# Calculated density and minimum optical phonon frequency for crystals of four elements

This table collects 10 crystals of four elements. Their density and minimum optical phonon frequency were calculated with SevenNet at the SevenNet-l3i5 level.

```
crystal	density (g/cm³)	min. optical phonon at Γ (cm⁻¹)
MgCdS2O8 (Amm2)	3.632	47.63
BaSr2Ti3O9 (P-3m1)	5.289	-163.69
K2CuSbCl6 (Fm-3m)	2.863	-54.01
SrAl2SnO6 (I-42m)	5.575	-205.69
CaSc2TiO6 (R3)	3.738	153.17
LaTiAsO6 (P312)	5.101	97.42
Hf2NbVN4 (C2/m)	10.656	52.88
LaTaN2F2 (Cmc2_1)	7.094	49.24
CoNiRu2Si8 (R3m)	5.410	71.73
Lu2ZrS2N2 (P-6m2)	6.968	-43.17
```

- The density does not follow the minimum optical phonon frequency in any obvious pattern within this set.
- Averaged over the 3 crystals that contain nitrogen, the density is 8.239 g/cm³. For the remaining crystals it is 4.515 g/cm³.
- At the upper end of the density range is Hf2NbVN4, with 10.656 g/cm³. At the lower end is K2CuSbCl6, with 2.863 g/cm³.

Some entries in the phonon table may be negative. These are imaginary frequencies, and their presence means that the structure is not stable in this form.